Calculated maximum shift of a host atom, outward shift of the neighbours, maximum gap near the Fermi level and defect formation energy for point defects in crystals that contain oxygen

This table covers 12 point defects in crystals that contain oxygen. It shows maximum shift of a host atom, outward shift of the neighbours, maximum gap near the Fermi level and defect formation energy. These were computed with r2SCAN+rVV10, using the unnamed plane-wave code.

```
crystal    crystal structure                                             defect  max. shift of a host atom (Å)  mean outward shift of neighbours (Å)  max. gap near the Fermi level (eV)  defect formation energy (eV)
MoO3                  P2_1/m                       Mo vacancy, cell of 31 atoms                           1.73                                 −0.56                                1.63                          3.15
HfTi3O8                 Immm         Ti vacancy (site 1 of 2), cell of 35 atoms                           0.58                                  0.29                                2.05                         15.20
WO3                   P4/ncc          O vacancy (next to 1 W), cell of 31 atoms                           0.56                                  0.56                                1.95                          0.80
ZrTiPb2O6               P4mm         O vacancy (next to 1 Zr), cell of 29 atoms                           0.52                                  0.27                                1.27                          5.59
Si3GeO8                   P1  Ge-on-Si antisite (site 2 of 3), cell of 24 atoms                           0.49                                  0.08                                5.36                          3.85
HfTiPb2O6               P4mm         O vacancy (next to 1 Hf), cell of 29 atoms                           0.49                                  0.24                                1.27                          5.72
BaAg2O2             I4_1/amd                       Ba vacancy, cell of 29 atoms                           0.47                                  0.47                                2.06                          7.24
MgZn2O3                   Cm          O vacancy (site 2 of 6), cell of 35 atoms                           0.23                                 −0.14                                2.31                          4.72
NbVO5                     Cm                 Nb-on-V antisite, cell of 28 atoms                           0.17                                  0.10                                2.07                         −1.33
MgO                rock salt                       Mg vacancy, cell of 53 atoms                           0.10                                  0.10                                5.62                          3.24
YTaO4                   P2/c          O vacancy (4-fold site), cell of 23 atoms                           0.10                                 −0.03                                2.43                          6.48
ZrO2                P4_2/nmc                        O vacancy, cell of 23 atoms                           0.08                                 −0.04                                3.00                          6.40
```

In this table, defect formation energy and outward shift of the neighbours show no clear relation. The defects are neutral. Their energies are for atoms exchanged with the pure elements.